The values of volume per atom and density in the table come from LDA calculations in SIESTA on 14 crystals of four elements. Unlike the other columns, the mean atomic mass depends only on the formula.

```
crystal               volume per atom (Å³)  mean atomic mass (u)  density (g/cm³)
HfSi2GeO8 (P3m1)                     20.64                    36              2.9
MgCrPBr (Pmm2)                       23.59                    47              3.3
SiGe3Sn3C (P3m1)                     23.53                    77              5.4
Ga2In4Sb3As3 (P-4m2)                 29.00                    99              5.7
ZrTiSn2Se8 (P2/m)                    23.48                    84              5.9
SiGeSn3C3 (P3m1)                     16.62                    62              6.2
Zn2SiSnO6 (R3)                        9.68                    37              6.4
ZrHfTi2O8 (I-4)                      10.29                    41              6.6
HfTiTe2Se2 (P2/m)                    24.33                   107              7.3
Mg2In2HgSn (Pm)                      22.16                   100              7.5
Hf2NbFeO8 (Cmm2)                     11.44                    53              7.7
WMoSe3S (P3m1)                       18.93                    91              8.0
Hg4TeSe2S (Cm)                       28.63                   140              8.1
Al4Ni2AgIr (P4/mmm)                  12.83                    66              8.5
```

- Crystals with a higher mean atomic mass mostly have a larger volume per atom as well.
- One exception involves WMoSe3S and MgCrPBr. The mean atomic mass of WMoSe3S is higher (91 u against 47 u), but its volume per atom is smaller (18.93 Å³ against 23.59 Å³).
- Another exception involves Hf2NbFeO8 and HfSi2GeO8. Although the mean atomic mass of Hf2NbFeO8 is higher (53 u against 36 u), the volume per atom of Hf2NbFeO8 is smaller than that of HfSi2GeO8 (11.44 Å³ against 20.64 Å³).
- Of all entries, Ga2In4Sb3As3 has the largest volume per atom, at 29.00 Å³, and Zn2SiSnO6 has the smallest, at 9.68 Å³.